**Minimum direct gap, refractive index and maximum zone-centre phonon frequency without LO shift for a set of crystals of space group I-4**

The 15 crystals of space group I-4 in the table are listed with their minimum direct gap, refractive index and maximum zone-centre phonon frequency without LO shift. These were obtained from calculations with PBEsol in Quantum ESPRESSO.

| crystal | minimum direct gap (eV) | long-wavelength refractive index | max. phonon at Γ, no LO shift (cm⁻¹) |
|---|---|---|---|
| BPO4 | 7.543 | 1.62 | 1098.76 |
| BeSO4 | 7.227 | 1.55 | 1132.53 |
| CdSO4 | 4.111 | 1.56 | 1071.73 |
| Si5GeN8 | 3.796 | 2.21 | 936.94 |
| ZrSi5N8 | 3.329 | 2.34 | 962.66 |
| Zn2GaPN4 | 2.942 | 2.35 | 868.66 |
| GaInB2N4 | 2.872 | 2.50 | 851.33 |
| Ga2CdS4 | 2.158 | 2.48 | 361.24 |
| GeSnS4 | 1.975 | 2.46 | 385.02 |
| MgGa2GeN4 | 1.970 | 2.38 | 696.43 |
| Al5AsP4 | 1.828 | 2.93 | 430.29 |
| HfSnS4 | 1.660 | 2.40 | 375.60 |
| ZnIn2S4 | 1.507 | 2.54 | 325.60 |
| HfGe5N8 | 1.442 | 2.49 | 861.34 |
| Al4SeC2S | 1.347 | 2.66 | 757.83 |

- In most cases, a crystal whose refractive index is higher has a lower maximum zone-centre phonon frequency without LO shift.
- An exception: GaInB2N4, with a higher refractive index than HfSnS4 (2.50 against 2.40), has a maximum zone-centre phonon frequency without LO shift of 851.33 cm⁻¹, which is higher than the 375.60 cm⁻¹ of HfSnS4.
- The same deviation also occurs for Al4SeC2S and Ga2CdS4. With 2.66, Al4SeC2S has the higher refractive index of the two (Ga2CdS4: 2.48), yet its maximum zone-centre phonon frequency without LO shift of 757.83 cm⁻¹ is higher than the 361.24 cm⁻¹ of Ga2CdS4.
- The refractive index is almost equal for Ga2CdS4 and HfGe5N8, at 2.48 and 2.49. Their maximum zone-centre phonon frequency without LO shift differs clearly: 361.24 cm⁻¹ against 861.34 cm⁻¹.
- In the table, BeSO4 has the highest maximum zone-centre phonon frequency without LO shift, at 1132.53 cm⁻¹, and ZnIn2S4 has the lowest maximum zone-centre phonon frequency without LO shift, at 325.60 cm⁻¹.
- Of the crystals in the table, 3 contain oxygen. Their mean maximum zone-centre phonon frequency without LO shift is 1101.01 cm⁻¹, against 651.08 cm⁻¹ for the remaining ones.